Density of states near the Fermi level, degree of spin polarisation near the Fermi level and net spin moment per atom of crystals of four elements

For this part of the report, 8 crystals of four elements were calculated with WC in FLEUR, and their density of states near the Fermi level, degree of spin polarisation near the Fermi level and net spin moment per atom are given in the table. All crystals had first been relaxed with PBE, and these structures were then used for the calculations. The column with the mean atomic mass was added from the formulas and was not an output of the calculations.

| crystal | DOS within 0.2 eV of the Fermi level (states/eV per atom) | mean atomic mass (u) | degree of spin polarisation (%) | net moment per atom (μB) |
|---|---|---|---|---|
| MnAlInNi (P4/mmm) | 0.59 | 64 | 0.62 | 0.643 |
| HfTiCr2N4 (P2/m) | 0.26 | 48 | 68.57 | 0.512 |
| Sr2OsGeO6 (Fm-3m) | 0.42 | 53 | 60.13 | 0.198 |
| LaV2AgO6 (P4/mmm) | 0.33 | 44 | 37.74 | 0.160 |
| Al4CoNi2Ru (R-3m) | 0.51 | 48 | 10.42 | 0.140 |
| Sr2MgReO6 (Fm-3m) | 0.39 | 48 | 61.37 | 0.090 |
| TiCoCuPt (P4mm) | 0.45 | 91 | 23.21 | 0.063 |
| TiW3CN3 (P3m1) | 0.49 | 82 | 9.08 | 0.045 |

Of all the crystals in the table, MnAlInNi had the highest density of states near the Fermi level (0.59 states/eV per atom), and HfTiCr2N4 had the lowest density of states near the Fermi level (0.26 states/eV per atom). I found that a higher density of states near the Fermi level usually went together with a lower degree of spin polarisation near the Fermi level. An exception to this was Sr2OsGeO6: its density of states near the Fermi level (0.42 states/eV per atom) was higher than that of LaV2AgO6 (0.33 states/eV per atom), but its degree of spin polarisation near the Fermi level (60.13 %) was higher than that of LaV2AgO6 (37.74 %).

The calculations did not establish whether all of the crystals can be synthesised, and some of them are known only on paper.